Computed bulk modulus and mean nearest-neighbour distance of selected crystals that contain carbon

This file covers 8 crystals that contain carbon. Their bulk modulus and mean nearest-neighbour distance are results of calculations with PBEsol in the unnamed plane-wave code, not measured values. Users should be aware that some crystals in this set exist only on paper, and that calculations of this kind do not show whether every crystal can be made.

| crystal | bulk modulus (GPa) | mean nearest-neighbour distance (Å) |
|---|---|---|
| TiAlMo2C2 (P6_3/mmc) | 234 | 2.22 |
| Nb4Al2CN (P-3m1) | 182 | 2.33 |
| Ti5C2N3 (P-6m2) | 255 | 2.14 |
| Si8SnC3 (Cm) | 127 | 1.94 |
| TaVCN (P3m1) | 322 | 2.13 |
| Nb2Si2CN (P4mm) | 240 | 2.05 |
| HfAlWC (P-6m2) | 185 | 2.33 |
| Ta4SiC3 (P6_3/mmc) | 282 | 2.25 |

These data do not suggest a clear dependence of the bulk modulus on the mean nearest-neighbour distance.